**Maximum zone-centre phonon frequency without LO shift and density for crystals that contain iridium**

For 14 crystals that contain iridium we ran PET-OMat-S calculations in UPET. The table shows the resulting maximum zone-centre phonon frequency without LO shift and density.

```
crystal        structure  max. phonon at Γ, no LO shift (cm⁻¹)  density (g/cm³)
InIr           CsCl type                                   153             14.8
TlIr2Sn2           P-3m1                                   161             13.1
PdIr2             I4/mmm                                   189             18.4
AuIrGe2           Pmn2_1                                   230             12.8
TaCoCuIr            Pmmm                                   240             15.1
Co3IrMo4            Pmm2                                   248             11.6
VIrSi       half-Heusler                                   310              9.5
PtIrSiGe            P4mm                                   327             13.4
Al4NiPtIr2            Pm                                   380             11.1
TiIrSi2             Pmmm                                   385              8.9
V2CoIrSi8            R3m                                   392              5.5
Ir2SiGe           P2_1/m                                   397             13.1
Ni3IrSi4              Pm                                   422              7.8
VIr2RuO8            Cmm2                                   701              8.5
```

The density ranges from 5.5 g/cm³ for V2CoIrSi8 up to 18.4 g/cm³ for PdIr2. If you compare pairs of crystals, the one with the higher density mostly has the lower maximum zone-centre phonon frequency without LO shift.

Not every pair follows this. For Ir2SiGe the density is 13.1 g/cm³ and the maximum zone-centre phonon frequency without LO shift is 397 cm⁻¹. For VIrSi they are 9.5 g/cm³ and 310 cm⁻¹. So the higher density here comes with the higher maximum zone-centre phonon frequency without LO shift. The mean density is 7.8 g/cm³ for the 3 crystals that contain vanadium and 12.7 g/cm³ for all others.